Calculated mean nearest-neighbour distance, surface energy and work function of films that contain cadmium

This step of the workflow collects the mean nearest-neighbour distance, surface energy and work function of 19 films that contain cadmium, each calculated with PBEsol using the unnamed plane-wave code.

\begin{tabular}{lrrrrr}
\hline
crystal & crystal structure & film & mean nearest-neighbour distance (Å) & surface energy (J/m²) & work function (eV) \\
\hline
ZnCdO2(010) & Pmn2\_1 & 12.2 Å & 1.97 & 2.14 & 5.57 \\
MgCdO2(10-10) & R-3m & 4.5 Å & 2.00 & 1.58 & 4.69 \\
NbCd3(111) & Cu3Au type & 7.3 Å & 2.94 & 1.54 & 4.18 \\
HfCd(110) & P4/nmm & 4.3 Å & 2.96 & 1.46 & 3.84 \\
Cd5HgO6(010) & C2/m & 10.0 Å & 2.27 & 1.35 & 4.89 \\
La2CdPd2(101) & P4/mbm & 7.0 Å & 2.82 & 1.17 & 3.03 \\
ThCd2(11-20) & P6/mmm & 7.5 Å & 3.05 & 1.14 & 4.03 \\
ThCd3(0001) & P6\_3/mmc & 4.9 Å & 3.04 & 1.03 & 3.96 \\
CdCN2(10-10) & R-3m & 4.1 Å & 1.47 & 0.92 & 5.28 \\
Li2CdAg(110) & F-43m & 4.6 Å & 2.78 & 0.77 & 3.55 \\
CdCoO2(10-10) & R-3m & 5.3 Å & 1.99 & 0.75 & 4.30 \\
Cd2SeS(100) & P4/nmm & 10.0 Å & 2.58 & 0.63 & 4.63 \\
CdSe(110) & rock salt & 9.9 Å & 2.73 & 0.60 & 4.92 \\
Cd2As3I(001) & C2/c & 15.6 Å & 2.60 & 0.58 & 4.84 \\
RbCd4As3(11-20) & R-3m & 6.7 Å & 2.76 & 0.46 & 4.25 \\
CsCd4As3(11-20) & R-3m & 6.7 Å & 2.78 & 0.42 & 4.11 \\
CdSnSb2(11-20) & R3m & 6.9 Å & 2.79 & 0.42 & 4.80 \\
CdGeAsP(11-20) & R3m & 6.1 Å & 2.41 & 0.40 & 5.06 \\
Mn3Cd2Te5(11-20) & R3m & 6.8 Å & 2.68 & 0.35 & 4.76 \\
\hline
\end{tabular}

- The largest work function in the table belongs to ZnCdO2(010) (5.57 eV), and the smallest to La2CdPd2(101) (3.03 eV).
- In this table, a larger work function mostly goes along with a smaller mean nearest-neighbour distance.
- This does not hold for CdSe(110) and CdCoO2(10-10). Although CdSe(110) has the larger work function of the two (4.92 eV against 4.30 eV), its mean nearest-neighbour distance is larger, at 2.73 Å against 1.99 Å.
- Compare MgCdO2(10-10) and Mn3Cd2Te5(11-20): the work function is nearly equal (4.69 eV and 4.76 eV), yet the mean nearest-neighbour distance differs clearly (2.00 Å and 2.68 Å).